### Crystals of three elements: Debye temperature and elastic constant C12

Here are 8 crystals of three elements. For each one the table gives the Debye temperature and elastic constant C12. These are calculated values, from PET-OMat-S runs in UPET.

| crystal | structure | elastic Debye temperature (K) | C12 (GPa) |
|---|---|---|---|
| MgGeN2 | P3m1 | 588 | 90 |
| SrCd3O4 | Pm-3m | 363 | 74 |
| Co5NiCu2 | P4/mmm | 437 | 78 |
| TiAlNi2 | Heusler | 447 | 143 |
| ErNbC2 | R-3m | 560 | 100 |
| TiNbCo2 | P4/mmm | 393 | 127 |
| RuMoN2 | R-3m | 506 | 330 |
| CoWGe | P-62m | 378 | 145 |

Sorting by Debye temperature does not sort by elastic constant C12. In this set they seem unrelated.